For 14 crystals that contain magnesium I computed the density, elastic constant C12, Debye temperature and formation energy using SevenNet-0 as implemented in SevenNet. The values are collected below.

```
crystal,structure,density (g/cm³),C12 (GPa),elastic Debye temperature (K),formation energy (eV/atom)
Mg2Ag,I4/mmm,4.365,46,233,-0.1630
Mg3TeSeS,P3m1,3.090,32,266,-1.1536
Mg2Sc3GaO8,R-3m,3.795,101,603,-3.0097
Mg3P2,P-3m1,2.280,56,438,-0.6384
CaLi2MgP2O8,P-3,2.961,74,546,-2.6376
MgZnGeSnO6,R3,5.664,129,463,-1.8517
Ba3Mg2HgB3O9F3,R3,4.812,68,272,-2.7294
Mg6ZnSn,P4/mmm,3.167,33,192,-0.0711
Mg3HgSe2S2,P3m1,3.946,40,222,-1.0113
Mg4Zn3O7,R-3m,4.867,102,586,-2.1343
Ca3MgO4,P4/mmm,3.285,58,645,-2.8457
Mg2Ni2Sn,P4/mbm,5.707,96,255,-0.2040
Mg2Si,antifluorite,1.977,41,398,-0.1079
MgZnAl4O8,F-43m,3.962,144,736,-2.8386
```

Where the formation energy is higher, the Debye temperature tends to be lower, with some exceptions. Compare Mg2Si with Mg3HgSe2S2: the first has the higher formation energy (−0.1079 eV/atom against −1.0113 eV/atom) and still the higher Debye temperature (398 K against 222 K). MgZnAl4O8 has the highest Debye temperature in the table, 736 K, and Mg6ZnSn the lowest, 192 K. Calculations like these do not show whether all of these crystals can be made, and some of them exist only on paper.